Using ABINIT 10.8.3 with PBE, the lattice parameter a and band gap were calculated for 9 crystals of space group R3m that contain tellurium. The table below shows what came out. The mean atomic mass in the table comes from the formula of each crystal, not from the calculations.

| crystal | a (Å) | mean atomic mass (u) | band gap (eV) |
|---|---|---|---|
| Hg2TeSe | 4.5746 | 152 | 0.000 |
| CdHgTeSe | 4.5525 | 130 | 0.000 |
| ZnCdTe2 | 4.5204 | 108 | 0.625 |
| MgHgTeSe | 4.4964 | 108 | 0.202 |
| Hg2TeS | 4.4702 | 140 | 0.000 |
| ZnHgTeSe | 4.3761 | 118 | 0.000 |
| MgCdTeS | 4.3538 | 74 | 0.762 |
| Zn2TeSe | 4.2235 | 84 | 0.465 |
| Zn2TeS | 4.1216 | 73 | 0.282 |

The crystal with the largest lattice parameter a is Hg2TeSe (4.5746 Å), and the one with the smallest lattice parameter a is Zn2TeS (4.1216 Å). Comparing any two crystals in the table, the one with the larger lattice parameter a will usually have the higher mean atomic mass too. This is a general pattern rather than a rule without exceptions. One exception is given by ZnCdTe2 and Hg2TeS, with values of lattice parameter a of 4.5204 Å and 4.4702 Å and values of mean atomic mass of 108 u and 140 u. Here the crystal with the larger lattice parameter a, ZnCdTe2, has the lower mean atomic mass. On average, the lattice parameter a is 4.4940 Å for the 5 crystals that contain mercury and 4.3048 Å for all the others.